### Computed minimum direct gap, minimum optical phonon frequency and volume per atom across crystals of space group R3m

Listed here are 7 crystals of space group R3m with their minimum direct gap, minimum optical phonon frequency and volume per atom, each obtained from a PBE calculation in Quantum ESPRESSO.

| crystal | minimum direct gap (eV) | min. optical phonon at Γ (cm⁻¹) | volume per atom (Å³) |
|---|---|---|---|
| ScAlGa2N4 | 2.00 | 110 | 9.9 |
| Si3Sn | 0.27 | 77 | 24.0 |
| CsScPBr | 1.86 | 55 | 30.2 |
| CsClO3 | 5.34 | 54 | 21.7 |
| MgCdTeS | 0.75 | 52 | 29.5 |
| AlInHgO4 | 0.19 | 35 | 12.9 |
| TiSnPb2O6 | 2.58 | -94 | 13.5 |

As far as this table goes, knowing the minimum direct gap says little about the volume per atom. The 3 crystals that contain oxygen have a mean volume per atom of 16.0 Å³, and the others one of 23.4 Å³. In the phonon table, negative frequencies stand for imaginary ones. Where they appear, the structure is not stable in this form. Whether each of these crystals can actually be made is not shown by such calculations. Some of them exist only on paper.